## Maximum gap near the Fermi level and maximum atomic spin moment of point defects in crystals that contain silicon

Values of maximum gap near the Fermi level and maximum atomic spin moment for 12 point defects in crystals that contain silicon are given below. They were calculated with GPAW 26.7.0 at the HSE06@PBE level. The geometries used here come from a prior r2SCAN relaxation.

```
crystal	crystal structure	defect	max. gap near the Fermi level (eV)	max. spin moment of an atom (μB)
SiO2	I-42d	H-doped, cell of 24 atoms	4.214	0.200
SiCO4	I4_1md	12.5% Ga	4.087	0.252
Si2GeO6	C2	Bi-doped, cell of 36 atoms	3.877	0.204
SiGe3O8	C2	16.7% Bi	3.158	0.185
Si2GeSnO8	P1	B-doped, cell of 24 atoms	3.056	0.299
Si5GeN8	Pm	6.25% C	2.990	0.227
Si3GeO8	C2	Si vacancy (site 1 of 2), cell of 23 atoms	2.741	0.594
BeSiN2	I-42d	N interstitial, cell of 33 atoms	2.545	0.258
Si3Ge3N8	P-6	C-doped, cell of 28 atoms	1.905	0.231
Zr3Si3N8	R3	N vacancy (next to 1 Si), cell of 27 atoms	1.703	0.202
Si2Ge3SnN8	Pm	6.25% C	1.665	0.232
HfSiC2	R3m	La-doped, cell of 28 atoms	1.196	0.215
```

Knowing the maximum gap near the Fermi level of a crystal here says little about its maximum atomic spin moment. For the Si vacancy in Si3GeO8 the maximum atomic spin moment is 0.594 μB, the largest value here. For SiGe3O8 with 16.7% Bi it is 0.185 μB, the smallest value.